**Point defects in crystals that contain potassium: substitution energy, change in volume per atom and distance to the site's neighbours**

Using UPET 0.3.1 with PET-OMat-S, we computed the substitution energy, change in volume per atom and distance to the site's neighbours of 9 point defects in crystals that contain potassium. The table summarizes the results.

| crystal | crystal structure | defect | substitution energy (eV) | change in volume (%) | mean distance to neighbours (Å) |
|---|---|---|---|---|---|
| KCdSb | P4/nmm | Te-doped, cell of 24 atoms | -0.69 | 1.653 | 3.20 |
| KNaTiF6 | F-43m | Rb-doped, cell of 36 atoms | 0.01 | 0.903 | 3.02 |
| K2Na3Br5 | I4/mmm | Rb-doped, cell of 50 atoms | 0.14 | 0.830 | 3.33 |
| K3Au3Sb2 | R-3m | Cd-doped, cell of 32 atoms | 0.48 | 0.800 | 2.80 |
| KB6 | Pm-3m | Cl-doped, cell of 28 atoms | 1.04 | 5.628 | 2.27 |
| KAgGeF6 | F-43m | In-doped, cell of 36 atoms | 1.12 | 2.109 | 2.10 |
| K3I2Cl | P-3m1 | Te-doped, cell of 24 atoms | 2.26 | 0.136 | 3.51 |
| KBi2 | I4_1/amd | Zr-doped, +3.6% biaxial strain in the (001) plane, cell of 24 atoms | 2.51 | -1.843 | 3.95 |
| K2NaAlF6 | Fm-3m | Hg-doped, cell of 40 atoms | 10.50 | 7.197 | 2.21 |

In this set, the change in volume per atom is largest for Hg-doped K2NaAlF6 (7.197 %) and smallest for Zr-doped KBi2 (-1.843 %). Across the table, distance to the site's neighbours and change in volume per atom mostly move in opposite directions, a larger distance to the site's neighbours usually meaning a smaller change in volume per atom. Compare Te-doped KCdSb and Cd-doped K3Au3Sb2: Te-doped KCdSb has the larger distance to the site's neighbours, 3.20 Å against 2.80 Å, yet its change in volume per atom of 1.653 % is larger than the 0.800 % found for Cd-doped K3Au3Sb2. Energies of the defects, all neutral, refer to exchange of atoms with the pure elements.